We calculated the density and transverse speed of sound for 11 crystals that contain calcium and collected the results in the table below. The method was PET-OMat-S, and the program was UPET 0.3.1.

| crystal | density (g/cm³) | transverse speed of sound (km/s) |
|---|---|---|
| CaSn2Pb (P4/mmm) | 7.116 | 1.64 |
| CaLa3In4 (I4mm) | 6.252 | 1.89 |
| CaLuScTe2Se2 (P2/m) | 5.374 | 2.16 |
| CaTiGa4 (P6/mmm) | 5.372 | 2.41 |
| CaY2Ge2 (P4/mbm) | 4.837 | 2.78 |
| CaMnFeP2 (I-4m2) | 4.804 | 4.03 |
| Ca2TiCrO6 (P4/mmm) | 4.015 | 4.15 |
| CaSnS2 (Cmmm) | 3.804 | 2.83 |
| Ca4Si5Ge3 (R3m) | 3.083 | 3.67 |
| CaZrAl8 (C2/m) | 2.989 | 3.23 |
| Ca4P2O (I4/mmm) | 2.575 | 4.15 |

Next we compared the transverse speed of sound with the density. Crystals with a higher transverse speed of sound mostly had a lower density, though not in every case. The trend breaks for Ca2TiCrO6 and CaZrAl8. Although the transverse speed of sound of Ca2TiCrO6 is higher (4.15 km/s, compared with 3.23 km/s for CaZrAl8), the density of Ca2TiCrO6 is higher (4.015 g/cm³, compared with 2.989 g/cm³). Looking down the density column, we found the largest value for CaSn2Pb (7.116 g/cm³) and the smallest for Ca4P2O (2.575 g/cm³).